## Table of band gap on the k-point mesh, lattice parameter b and lattice parameter a for crystals of space group Pmma that contain fluorine

Calculated band gap on the k-point mesh, lattice parameter b and lattice parameter a of 15 crystals of space group Pmma that contain fluorine (PBE+U, VASP 6.6.1). A gap below 0.1 eV counts as zero.

```json
[
  {"crystal": "CsIn2FeF10", "gap on the k-point mesh (eV)": 3.71, "b (Å)": 7.754, "a (Å)": 8.186},
  {"crystal": "CsSc2CrF10", "gap on the k-point mesh (eV)": 3.46, "b (Å)": 7.570, "a (Å)": 8.095},
  {"crystal": "RbIn2FeF10", "gap on the k-point mesh (eV)": 3.70, "b (Å)": 7.769, "a (Å)": 8.060},
  {"crystal": "CsScFe2F10", "gap on the k-point mesh (eV)": 3.31, "b (Å)": 7.455, "a (Å)": 7.960},
  {"crystal": "CsV3F10", "gap on the k-point mesh (eV)": 2.23, "b (Å)": 7.402, "a (Å)": 7.955},
  {"crystal": "KV2InF10", "gap on the k-point mesh (eV)": 2.68, "b (Å)": 7.529, "a (Å)": 7.942},
  {"crystal": "KCrIn2F10", "gap on the k-point mesh (eV)": 3.33, "b (Å)": 7.779, "a (Å)": 7.921},
  {"crystal": "KSc2CrF10", "gap on the k-point mesh (eV)": 3.56, "b (Å)": 7.589, "a (Å)": 7.889},
  {"crystal": "RbV3F10", "gap on the k-point mesh (eV)": 2.21, "b (Å)": 7.414, "a (Å)": 7.852},
  {"crystal": "CsMn2InF10", "gap on the k-point mesh (eV)": 0.00, "b (Å)": 7.501, "a (Å)": 7.808},
  {"crystal": "CsScMn2F10", "gap on the k-point mesh (eV)": 0.00, "b (Å)": 7.450, "a (Å)": 7.807},
  {"crystal": "RbScCo2F10", "gap on the k-point mesh (eV)": 2.01, "b (Å)": 7.325, "a (Å)": 7.772},
  {"crystal": "RbMn3F10", "gap on the k-point mesh (eV)": 0.00, "b (Å)": 7.287, "a (Å)": 7.736},
  {"crystal": "BaVF5", "gap on the k-point mesh (eV)": 2.41, "b (Å)": 5.491, "a (Å)": 7.708},
  {"crystal": "RbCr3F10", "gap on the k-point mesh (eV)": 2.30, "b (Å)": 7.498, "a (Å)": 7.675}
]
```

The lattice parameter a ranges from 7.675 Å for RbCr3F10 to 8.186 Å for CsIn2FeF10. A larger band gap on the k-point mesh tends to go with a larger lattice parameter a, with some exceptions. Compared with CsMn2InF10, RbCr3F10 has the larger band gap on the k-point mesh (2.30 eV against 0.00 eV), yet its lattice parameter a of 7.675 Å is smaller than the 7.808 Å of CsMn2InF10. Averaged over the 3 crystals that contain iron, the lattice parameter a is 8.069 Å. Over the others it is 7.847 Å.